### Calculated change in volume per atom and maximum gap near the Fermi level of point defects in crystals that contain gallium

The 14 point defects in crystals that contain gallium in the table below are compared by their change in volume per atom and maximum gap near the Fermi level, which were computed with the unnamed code at the r2SCAN+D3(BJ) level.

```
crystal   crystal structure                      defect  change in volume (%)  max. gap near the Fermi level (eV)
GaInP2                  R3m  Zn-doped, cell of 28 atoms                -2.184                               1.259
GaCuSe2               I-42d   O-doped, cell of 40 atoms                -1.939                               0.578
GaInAs2                P3m1  Zn-doped, cell of 32 atoms                -1.851                               0.311
Al2GaTe3               C2/m  Si-doped, cell of 36 atoms                -0.926                               1.497
GaBiTeO6               P312  Al-doped, cell of 54 atoms                -0.521                               2.902
GaB5As6                  Cm  Ge-doped, cell of 36 atoms                -0.265                               0.470
Al7GaP8                  Pm   S-doped, cell of 32 atoms                 0.009                               2.054
Ga2TeS2              I4_1md  Bi-doped, cell of 40 atoms                 0.153                               1.146
GaN             zinc blende   V-doped, cell of 32 atoms                 0.497                               1.809
AlGa3P4               P-4m2  Si-doped, cell of 32 atoms                 0.538                               1.463
Ga3Se2S                P3m1  Te-doped, cell of 36 atoms                 1.425                               1.366
GaP             zinc blende  Se-doped, cell of 32 atoms                 1.766                               0.462
GaS                P6_3/mmc                    6.25% Pb                 2.728                               0.867
GaSb            zinc blende  Ca-doped, cell of 32 atoms                 2.879                               0.380
```

Comparing the change in volume per atom with the maximum gap near the Fermi level, no clear relation between the two can be seen for these crystals. The two ends of the range of maximum gap near the Fermi level are Al-doped GaBiTeO6, with the largest maximum gap near the Fermi level of 2.902 eV, and Zn-doped GaInAs2, with the smallest maximum gap near the Fermi level of 0.311 eV.